**Table of gap between filled and empty levels and outward shift of the neighbours for sulfur vacancies**

The following table holds calculated values of the gap between filled and empty levels and outward shift of the neighbours for 12 sulfur vacancies. The calculations were done with LDA in CP2K 2026.2.

| crystal | crystal structure | defect | gap between filled and empty levels (eV) | mean outward shift of neighbours (Å) |
|---|---|---|---|---|
| In2Cu2SeS3 | C2 | S vacancy (site 1 of 2), cell of 31 atoms | 0.320 | 0.06 |
| Sn4SeS7 | Cm | S vacancy (site 3 of 7), cell of 23 atoms | 0.312 | 0.01 |
| MoSeS | P-6m2 | S vacancy, cell of 23 atoms | 0.000 | -0.01 |
| MoS2 | P6_3/mmc | S vacancy, +0.75% biaxial strain in the (0001) plane, cell of 23 atoms | 0.031 | -0.02 |
| Pb6Te2Se3S | P3m1 | S vacancy, cell of 47 atoms | 0.000 | -0.04 |
| ZnCd3S4 | Cm | S vacancy (site 1 of 4), cell of 31 atoms | 1.195 | -0.06 |
| Ga3InSe3S | P3m1 | S vacancy, cell of 31 atoms | 0.111 | -0.07 |
| PbS | rock salt | S vacancy, cell of 53 atoms | 0.000 | -0.07 |
| Sn3Se2S | P-3m1 | S vacancy, cell of 23 atoms | 0.000 | -0.08 |
| MgZn2S3 | P3m1 | S vacancy (next to 4 Zn), cell of 23 atoms | 1.507 | -0.21 |
| BiSCl | Pnma | S vacancy, cell of 23 atoms | 1.442 | -0.21 |
| Ge2TeS | Pm | S vacancy, cell of 31 atoms | 0.000 | -0.90 |

Within this table, the gap between filled and empty levels gives no clear indication of the outward shift of the neighbours. The mean outward shift of the neighbours is -0.02 Å among the 6 crystals that contain selenium and -0.24 Å among the others.